**Films with (100) faces: density of states near the Fermi level and work function**

Calculated density of states near the Fermi level and work function for 12 films with (100) faces follow. Method: PW91, program: VASP 6.6.1. Geometry came from a prior PBEsol relaxation.

```
crystal          crystal structure                    film  DOS within 0.2 eV of the Fermi level (states/eV per atom)  work function (eV)
InNi3Pd(100)                     –  7 Å, In at the surface                                                       1.40                4.42
LaFeSi(100)                      –  8 Å, La at the surface                                                       1.19                3.23
HfNi2Si2(100)               I4/mmm                   7.4 Å                                                       0.83                4.70
CoWSi(100)                    Pnma                   6.0 Å                                                       0.71                4.60
TiPdSi2(100)                Pmn2_1                   3.9 Å                                                       0.69                4.57
TiNiGe2(100)                Pmn2_1                   7.7 Å                                                       0.61                4.33
VSbTe4(100)                 Pmn2_1                   7.2 Å                                                       0.60                4.68
CoNiSiGe(100)                 P2_1                   9.0 Å                                                       0.53                4.57
PdPtSiGe(100)               Pmn2_1                   5.3 Å                                                       0.46                4.66
GeSn(100)                     C2/m                  16.1 Å                                                       0.46                4.32
PdSe2(100)                    Pa-3                   9.5 Å                                                       0.41                4.80
Li4NiPdAs4(100)               C2/m                  12.6 Å                                                       0.21                3.36
```

Density of states near the Fermi level is highest for InNi3Pd(100), at 1.40 states/eV per atom, and lowest for Li4NiPdAs4(100), at 0.21 states/eV per atom. Within these crystals, density of states near the Fermi level says little about work function.